# Crystals of space group P3m1 that contain sulfur compared by minimum direct gaps

Listed are 10 crystals of space group P3m1 that contain sulfur together with their minimum direct gaps. The values were calculated in VASP with G0W0@PBEsol. The calculations start from structures that had already been relaxed at the PBE level. The column giving the mean atomic mass follows from the formula and therefore carries no computational uncertainty.

| crystal | minimum direct gap (eV) | mean atomic mass (u) |
|---|---|---|
| Zn3HgS4 | 1.397 | 66 |
| ZnCdSeS | 1.886 | 72 |
| Mg3HgS4 | 2.042 | 50 |
| Zn2SeS | 2.231 | 60 |
| Zn3SeS2 | 2.299 | 57 |
| CsLiSO | 2.507 | 47 |
| ScCuS2 | 2.528 | 43 |
| MgZn2SeS2 | 2.562 | 50 |
| RbLiSO | 2.758 | 35 |
| CaTiSO2 | 3.429 | 30 |

Among the crystals listed, CaTiSO2 has the largest minimum direct gap, at 3.429 eV, and Zn3HgS4 the smallest, at 1.397 eV. For most pairs of crystals in the table, the one with the larger minimum direct gap has the lower mean atomic mass.

Zn3SeS2 and Mg3HgS4 illustrate that the relation is not strict: Zn3SeS2 has the larger minimum direct gap of the two (2.299 eV against 2.042 eV), yet the higher mean atomic mass (57 u against 50 u). The 3 crystals that contain oxygen have a mean minimum direct gap of 2.898 eV, against 2.135 eV for the remaining entries.